**Computed formation energy and band gap for crystals that contain indium**

Below are PBEsol+D3(BJ) values of formation energy and band gap for 7 crystals that contain indium, all calculated with SIESTA.

```
crystal    structure  formation energy (eV/atom)  band gap (eV)
In5As2P3       I-4m2                     −0.1436            0.3
In2SiGeO7         Cm                     −2.0568            2.3
CsInF3         Fm-3m                     −2.6626            2.3
AlInP2           R3m                     −0.2956            1.2
MgIn2S4       spinel                     −0.9830            1.7
Ga2InN3         Imm2                     −0.5822            0.8
GaIn4As5        Imm2                     −0.1715            0.0
```

CsInF3 sits at the bottom of the formation energy range with −2.6626 eV/atom, and In5As2P3 at the top with −0.1436 eV/atom. Across the table, a larger band gap generally occurs with a lower formation energy. Compared with GaIn4As5, In5As2P3 has a larger band gap (0.3 eV versus 0.0 eV) and yet a higher formation energy (−0.1436 eV/atom versus −0.1715 eV/atom).